To get a feel for how such data can be read, we start from a table of 9 crystals of three elements. Their Fermi velocities were calculated with r2SCAN+D3(BJ) in VASP. For these calculations we started from crystal structures that had been relaxed with PBE. The mean atomic mass in the table is not a result of the calculations. It follows directly from the chemical formula.

```
crystal,structure,mean atomic mass (u),mean Fermi velocity (×10⁵ m/s)
CuAgF2,P4/mmm,52.4,1.66
NaCuF2,P4/mmm,31.1,1.73
CdCuS2,P-4m2,60.0,2.92
ZnCuSe2,R3m,71.7,4.28
InBSb2,R3m,92.3,4.29
Si2GeC,R3m,35.2,6.25
CdAuSb,half-Heusler,143.7,9.08
LiCdAg2,Heusler,83.8,11.98
Zn2CuAu,Heusler,97.8,14.23
```

Of all the crystals listed, Zn2CuAu has the highest Fermi velocity (14.23 ×10⁵ m/s) and CuAgF2 the lowest (1.66 ×10⁵ m/s). There is a clear trend between the Fermi velocity and the mean atomic mass. On the whole, the crystals with a higher Fermi velocity also show a higher mean atomic mass. The comparison of Si2GeC with CdCuS2 goes against the trend. Although Si2GeC has the higher Fermi velocity of the two, 6.25 ×10⁵ m/s rather than 2.92 ×10⁵ m/s, its mean atomic mass is lower: 35.2 u against 60.0 u.